# Band gap, mean nearest-neighbour distance and density across crystals of three elements

Using GPAW with PBE, we obtained the band gap, mean nearest-neighbour distance and density of 6 crystals of three elements, listed in the table below.

```
crystal,band gap (eV),mean nearest-neighbour distance (Å),density (g/cm³)
Mg14AlSb (P-6m2),0.000,3.1061,2.3
CdZnS2 (Pmc2_1),1.435,2.4086,4.4
Al2B3As5 (C2),0.989,2.1803,4.4
Al2Ga3As5 (R3m),0.581,2.4886,4.4
Al4CoPt (I422),0.000,2.5575,6.5
MnRuAs (P-62m),0.000,2.5219,8.6
```

The mean nearest-neighbour distance and the band gap tend to move in opposite directions. Where the mean nearest-neighbour distance is larger, the band gap is mostly smaller. An exception appears between CdZnS2 (mean nearest-neighbour distance 2.4086 Å, band gap 1.435 eV) and Al2B3As5 (mean nearest-neighbour distance 2.1803 Å, band gap 0.989 eV). The mean nearest-neighbour distance is larger for CdZnS2, but its band gap is larger. Al2Ga3As5 and MnRuAs nearly match in mean nearest-neighbour distance (2.4886 Å and 2.5219 Å). In band gap they are clearly apart, with 0.581 eV for Al2Ga3As5 and 0.000 eV for MnRuAs.

PBE usually gives band gaps smaller than those measured.